### Calculated volume per atom, density and band gap for crystals of space group R3m

For 18 crystals of space group R3m we calculated the volume per atom, density and band gap with PBE+D3 in SIESTA, and the table collects the results. The mean atomic mass is not a calculated result. It follows directly from the formula.

| crystal | volume per atom (Å³) | mean atomic mass (u) | density (g/cm³) | band gap (eV) |
|---|---|---|---|---|
| MgZnO2 | 12.22 | 30.42 | 4.134 | 1.75 |
| CdSiN2 | 12.39 | 42.13 | 5.645 | 0.00 |
| MgZnIN | 16.95 | 57.65 | 5.648 | 0.00 |
| Al5As3P2 | 22.29 | 42.16 | 3.140 | 1.41 |
| Ga5As3P2 | 22.49 | 63.53 | 4.690 | 0.74 |
| AlInP2 | 23.35 | 50.94 | 3.622 | 1.38 |
| ZnHg4S5 | 24.69 | 102.80 | 6.913 | 0.00 |
| Mg2AsCl | 25.96 | 39.75 | 2.542 | 0.00 |
| In5As3P2 | 28.00 | 86.08 | 5.104 | 0.00 |
| Hg5TeSeS3 | 28.27 | 130.57 | 7.668 | 0.00 |
| ZnCdTeSe | 29.21 | 96.09 | 5.462 | 0.78 |
| KLiICl | 29.60 | 52.10 | 2.922 | 3.75 |
| CdHgTeS | 30.59 | 118.16 | 6.414 | 0.00 |
| Hg6PbSe7 | 31.54 | 140.25 | 7.383 | 0.00 |
| Hg2TeSe | 32.47 | 151.94 | 7.771 | 0.00 |
| GaInSb2 | 32.92 | 107.02 | 5.398 | 0.00 |
| SnPbAs2 | 34.95 | 118.94 | 5.652 | 0.00 |
| CdI2 | 36.19 | 122.07 | 5.601 | 2.30 |

If you scan the volume per atom column, the top value belongs to CdI2 with 36.19 Å³ and the bottom value to MgZnO2 with 12.22 Å³. If you sort by volume per atom, the mean atomic mass tends to climb along with it. It is a tendency, not a strict rule. One pair that breaks the pattern is Mg2AsCl and MgZnIN. The volume per atom of Mg2AsCl is 25.96 Å³ and that of MgZnIN is 16.95 Å³, yet the mean atomic mass of Mg2AsCl, 39.75 u, is lower than the 57.65 u of MgZnIN. A quick split helps here: the 3 crystals that contain magnesium come to 18.38 Å³ in mean volume per atom, the others to 27.93 Å³. Here is a nice series: Al5As3P2 22.29 Å³, Ga5As3P2 22.49 Å³, In5As3P2 28.00 Å³. One element moves down its group, and the volume per atom grows with each step.